## Crystals of four elements: mean nearest-neighbour distance, formation energy and density

Given: the mean nearest-neighbour distance, formation energy and density of 9 crystals of four elements, as calculated with PBEsol in GPAW 26.7.0.

| crystal | structure | mean nearest-neighbour distance (Å) | formation energy (eV/atom) | density (g/cm³) |
|---|---|---|---|---|
| Sn4Pb2Se3S3 | P2/m | 2.9332 | -0.47 | 6.61 |
| Ba2Pd4Bi3As | I4mm | 2.8131 | -0.55 | 9.13 |
| Bi4P4Te3S3 | P2/m | 2.5615 | 0.08 | 6.94 |
| Li4Ga4Si3Ge | P-43m | 2.5421 | -0.18 | 3.77 |
| CoPtSiGe | P4mm | 2.3715 | -0.37 | 10.94 |
| BaTi2PbO6 | Fm-3m | 2.1403 | -2.76 | 7.21 |
| Sc2PdSnO6 | P-6m2 | 2.0470 | -2.14 | 5.52 |
| SrCaMn2O6 | Fm-3m | 2.0390 | -2.26 | 5.19 |
| CaHfCuO4 | I4mm | 2.0281 | -2.45 | 7.18 |

Bi4P4Te3S3 has the highest formation energy in the table, 0.08 eV/atom. BaTi2PbO6 has the lowest formation energy, -2.76 eV/atom. Crystals with a larger mean nearest-neighbour distance mostly have a higher formation energy. An exception: Sn4Pb2Se3S3 has a larger mean nearest-neighbour distance than Bi4P4Te3S3 (2.9332 Å against 2.5615 Å), and still its formation energy of -0.47 eV/atom is lower than that of Bi4P4Te3S3, 0.08 eV/atom. The 4 crystals that contain oxygen have a mean formation energy of -2.40 eV/atom, the others one of -0.30 eV/atom.